Values of maximum atomic spin moment and defect formation energy for 16 point defects in crystals that contain germanium are given below. They were calculated with VASP at the PBEsol level.

| crystal | crystal structure | defect | max. spin moment of an atom (μB) | defect formation energy (eV) |
|---|---|---|---|---|
| Si5GeN8 | Pm | Si vacancy (site 5 of 5), cell of 27 atoms | 0.6 | 11.811 |
| Mg4Si2GeSnN8 | P1 | Si vacancy (site 1 of 2), cell of 31 atoms | 0.5 | 11.800 |
| GeSn3O8 | Cmmm | Sn vacancy (site 2 of 2), cell of 23 atoms | 0.5 | 11.715 |
| GeO2 | P4_12_12 | Ge vacancy, cell of 23 atoms | 0.8 | 11.428 |
| Si2GeN4 | P2_1/m | Ge vacancy, cell of 27 atoms | 0.6 | 9.454 |
| Si3Ge3N8 | Pm | Ge vacancy (site 3 of 3), cell of 27 atoms | 0.7 | 9.282 |
| MgZnGe2O6 | R3 | Mg vacancy, cell of 39 atoms | 0.2 | 9.058 |
| Zn2GeO4 | I-42d | Zn vacancy, cell of 27 atoms | 0.2 | 6.447 |
| Al2Co3GeO8 | Imm2 | O vacancy (next to 2 Al and 2 Co), cell of 27 atoms | 2.3 | 4.872 |
| GeFe2O4 | spinel | O vacancy, cell of 27 atoms | 3.6 | 2.876 |
| FeCo2Ge | Heusler | Ge vacancy, cell of 31 atoms | 2.8 | 2.066 |
| Cr3Ge | Pm-3n | Cr vacancy, cell of 31 atoms | 0.6 | 1.937 |
| MnGeO3 | R-3 | H interstitial, cell of 41 atoms | 4.4 | 1.853 |
| CoNi2RuGe4 | Pm | Co vacancy (site 2 of 2), cell of 31 atoms | 0.0 | 1.136 |
| V6GaGe | Pm-3 | Ga-on-Ge antisite, cell of 32 atoms | 0.1 | 0.708 |
| Ni8Ge | I4/mmm | H interstitial, cell of 28 atoms | 0.3 | -0.261 |

No clear link between the defect formation energy and the maximum atomic spin moment is seen here.